Calculations with MACE-MPA-0 in MACE were carried out for 7 crystals of 5 elements. The table lists the resulting formation energy, Young's modulus and transverse speed of sound.

| crystal | structure | formation energy (eV/atom) | Young's modulus (GPa) | transverse speed of sound (km/s) |
|---|---|---|---|---|
| HfTiTa4Nb4C10 | P2/m | -0.680 | 501.70 | 4.35 |
| ZrHfSiGeO8 | I-4 | -2.983 | 238.83 | 3.70 |
| BaSr2Ti2SnO9 | P3m1 | -2.954 | 238.25 | 4.08 |
| Ni2Pd2PtRuSi3 | Amm2 | -0.593 | 177.13 | 2.58 |
| InCuGeSnO6 | R3 | -1.473 | 124.33 | 2.68 |
| ZnCu2SiSe2S2 | C2 | -0.476 | 70.61 | 2.41 |
| Mg2ZnCdAgAu | P3m1 | -0.223 | 38.46 | 1.33 |

The formation energy ranged from -2.983 eV/atom for ZrHfSiGeO8 to -0.223 eV/atom for Mg2ZnCdAgAu. A higher formation energy mostly went together with a lower transverse speed of sound. Against the tendency, HfTiTa4Nb4C10 shows a higher formation energy than ZrHfSiGeO8 (-0.680 eV/atom vs. -2.983 eV/atom), while its transverse speed of sound is higher (4.35 km/s vs. 3.70 km/s).